This covers 14 point defects in crystals that contain antimony. The distance to the site's neighbours and change in volume per atom in the table were all obtained from PBE calculations in CP2K.

\begin{tabular}{lrrrr}
\hline
crystal & crystal structure & defect & mean distance to neighbours (Å) & change in volume (\%) \\
\hline
Al5In3Sb8 & Pm & As-doped, cell of 32 atoms & 2.6088 & -1.37 \\
GaInSb2 & P-4m2 & Ru-doped, cell of 32 atoms & 2.5954 & -0.62 \\
KHgSb & P-6m2 & In-doped, cell of 24 atoms & 2.8544 & 1.15 \\
TaNbSb2 & P1 & 12.5\% Ti & 2.8005 & -0.08 \\
Al3In2Sb5 & R3m & 25\% Si & 2.6782 & -1.87 \\
Sb & C2/m & 12.5\% Ge, +0.75\% biaxial strain in the (11-20) plane & 3.0841 & -2.92 \\
LiZnSb & P4/nmm & 12.5\% Ge, +0.5\% biaxial strain in the (100) plane & 2.7734 & -1.83 \\
Al2In2SbAs2P & Pmm2 & 25\% Se & 2.7031 & 2.17 \\
Li3Sb & Fm-3m & 8.33\% Pb & 2.9540 & 9.45 \\
NbSb2 & C2/m & 16.7\% W & 2.9388 & -0.95 \\
SbAs2Te3 & P3m1 & Br-doped, cell of 36 atoms & 3.2081 & 0.51 \\
GaIn2SbP2 & P3m1 & 25\% Mg & 2.6463 & -1.40 \\
LuNiSb & half-Heusler & Cu-doped, cell of 24 atoms & 2.7706 & 0.63 \\
Al2SbP & R3m & Sn-doped, cell of 28 atoms & 2.6153 & -0.12 \\
\hline
\end{tabular}

There's no clear trend linking the distance to the site's neighbours to the change in volume per atom among these crystals. At the top end for change in volume per atom is Li3Sb with 8.33% Pb with 9.45 %. At the bottom is Sb with 12.5% Ge with -2.92 %.